**Data on crystals of two elements: static permittivity and band gap**

The static permittivity and band gap of the 10 crystals of two elements in the following table are calculated values, obtained with PBE+D3 as implemented in VASP 6.6.1.

| crystal | static relative permittivity | band gap (eV) |
|---|---|---|
| BP (zinc blende) | 9.30 | 1.2 |
| MgTe (wurtzite) | 7.78 | 2.5 |
| CdF2 (fluorite) | 8.67 | 2.9 |
| NaI (rock salt) | 7.61 | 3.7 |
| NaBr (rock salt) | 7.10 | 4.2 |
| AlN (rock salt) | 18.32 | 4.6 |
| BeCl2 (CdI2 type) | 71.35 | 5.8 |
| MgF2 (fluorite) | 10.14 | 6.3 |
| SrF2 (fluorite) | 7.30 | 6.8 |
| CaF2 (fluorite) | 8.07 | 7.2 |

No evident connection between the static permittivity and the band gap emerges from these data. Of all the crystals in the table, BeCl2 shows the highest static permittivity (71.35) and NaBr the lowest (7.10).